### Crystals that contain rhenium: formation energy, mean nearest-neighbour distance and density

Calculations with r2SCAN in the unnamed code gave formation energy, mean nearest-neighbour distance and density for 16 crystals that contain rhenium, as tabulated below. The mean atomic mass column is derived from the formula and was not calculated. The calculations do not establish that all listed crystals can be made. Some exist only on paper.

```
crystal     structure  formation energy (eV/atom)  mean nearest-neighbour distance (Å)  mean atomic mass (u)  density (g/cm³)
Fe3Re        P6_3/mmc                      0.3933                                 2.47                    88            13.30
Re3Si           Pm-3n                      0.2303                                 2.49                   147            17.20
Mn2CdReGe2       Cccm                      0.0933                                 2.58                    92             8.60
ReW6Mo           P2/m                      0.0220                                 2.72                   173            18.27
ReW7             C2/m                      0.0136                                 2.73                   184            19.39
Re2SiGe          P2_1                     -0.0511                                 2.42                   118            13.90
ScTa2NbRe2         Cm                     -0.2063                                 2.79                   145            13.44
ZrTiRe4        P6_3mc                     -0.3303                                 2.71                   147            14.60
ZrRe2        P6_3/mmc                     -0.4155                                 2.75                   155            14.78
ReB2         P6_3/mmc                     -0.4592                                 1.96                    69            12.67
TaReMoP3          P-6                     -0.6583                                 2.46                    93            10.50
Sr2MgReS6        I4/m                     -1.2797                                 2.51                    58             4.43
SrReTeO6         P312                     -1.8185                                 2.03                    55             6.21
ReMoO6         P6/mmm                     -1.8476                                 1.87                    47             5.36
ReMoO6         P42_12                     -1.8860                                 1.83                    47             5.89
ReMoO6           P4mm                     -1.8958                                 1.81                    47             5.83
```

ReW7 has the highest density, 19.39 g/cm³, and Sr2MgReS6 the lowest, 4.43 g/cm³. Density and mean atomic mass tend to rise together: where density is higher, mean atomic mass is usually higher. ReMoO6 (P42_12) and Sr2MgReS6 do not fit this pattern. Density is higher for ReMoO6 (P42_12) (5.89 g/cm³ against 4.43 g/cm³), while its mean atomic mass is lower (47 u against 58 u). The lower density of Sr2MgReS6 comes from looser packing, not from lighter atoms. Its volume per atom is 21.684 Å³, compared with 13.323 Å³ for ReMoO6 (P42_12), while its atoms are the heavier ones. Averaged over the 4 crystals that contain oxygen, density is 5.82 g/cm³. Over the other crystals it is 13.42 g/cm³.